### Elastic constant C33 and volume per atom of crystals that contain hafnium

For 12 crystals that contain hafnium I give here the elastic constant C33 and volume per atom. The values come from my own calculations with MACE-MPA-0, run in MACE 0.3.16.

\begin{tabular}{lrr}
\hline
crystal & C33 (GPa) & volume per atom (Å³) \\
\hline
HfTaNbN3 (I4mm) & 507 & 11.30 \\
Zr2HfSnSe8 (I-4) & 91 & 24.57 \\
YHf2TaO8 (I-4) & 277 & 11.86 \\
HfVCN (P4/mmm) & 551 & 10.77 \\
HfTaB2 (P4/mmm) & 543 & 13.16 \\
Hf12CoAgBi4 (P-62m) & 132 & 21.87 \\
HfTi2Ta2N5 (R3m) & 381 & 10.50 \\
HfSnS4 (I-4) & 17 & 32.16 \\
HfWSnC (R3m) & 255 & 15.98 \\
RbHf2AlO6 (P4/mmm) & 335 & 14.61 \\
HfSiC2 (P3m1) & 290 & 13.21 \\
HfSi7C8 (R3m) & 416 & 11.24 \\
\hline
\end{tabular}

The highest elastic constant C33 in the table belongs to HfVCN (551 GPa), the lowest to HfSnS4 (17 GPa). On the whole, the volume per atom is smaller where the elastic constant C33 is higher. Compare HfTaB2 and HfTi2Ta2N5. Although the elastic constant C33 of HfTaB2 (543 GPa) is higher than that of HfTi2Ta2N5 (381 GPa), the volume per atom of HfTaB2 (13.16 Å³) is larger than that of HfTi2Ta2N5 (10.50 Å³). Taking only the 3 crystals that contain tin, I get a mean elastic constant C33 of 121 GPa. For the rest the mean is 381 GPa.